The following table reports calculated work function and density of states near the Fermi level for 7 films that contain lithium. The calculations were made with LDA, and VASP was used throughout. The crystal structures had previously been relaxed with r2SCAN, and these calculations were made on the relaxed structures.

```
crystal,crystal structure,film,work function (eV),DOS within 0.2 eV of the Fermi level (states/eV per atom)
LiSc2Pt(110),Heusler,9.2 Å,3.9,1.031
LiMgPdSn(110),F-43m,4.5 Å,4.0,0.451
Li2GaAu(110),F-43m,6.5 Å,4.0,0.383
Li2CdGe(110),Heusler,4.5 Å,3.7,0.322
LiMoC2(11-20),R-3m,7.7 Å,5.0,0.300
LiTiO2(001),I4_1/amd,6.3 Å,2.8,0.286
LiC6(10-10),P6/mmm,11.2 Å,5.7,0.284
```

The values of work function lie between 2.8 eV, found for LiTiO2(001), and 5.7 eV, found for LiC6(10-10). Comparison of the density of states near the Fermi level with the work function reveals no consistent tendency in either direction.